Table: formation energy and density of crystals that contain germanium

Here are formation energy and density for 9 crystals that contain germanium. None of these are measured. They were calculated with r2SCAN in the unnamed plane-wave code.

| crystal | structure | formation energy (eV/atom) | density (g/cm³) |
|---|---|---|---|
| Zr2SiGeO8 | Imm2 | -2.8663 | 5.3 |
| ZrTiGe2O8 | Immm | -2.6012 | 5.4 |
| Cr2GeO4F2 | Pnma | -2.4569 | 4.7 |
| Ga2GeO5 | C2/c | -1.9409 | 5.5 |
| Zr2Ge2TeO | P4mm | -1.0924 | 7.0 |
| Zr2TaGe2 | P4/mbm | -0.7923 | 9.2 |
| RhGe | Pnma | -0.5581 | 9.6 |
| BeCu2GeTe3Se | P1 | -0.2562 | 5.7 |
| NiSiGe | P4/mmm | -0.2283 | 6.2 |

As a rule, a higher formation energy comes with a higher density. The rule is not strict. BeCu2GeTe3Se and Zr2Ge2TeO are one exception. The formation energy of BeCu2GeTe3Se is higher (-0.2562 eV/atom against -1.0924 eV/atom). But its density is lower (5.7 g/cm³ against 7.0 g/cm³). NiSiGe has the highest formation energy, at -0.2283 eV/atom. Zr2SiGeO8 has the lowest, at -2.8663 eV/atom. Consider the 5 crystals that contain oxygen. On average their formation energy is -2.1915 eV/atom. The remaining crystals average -0.4587 eV/atom.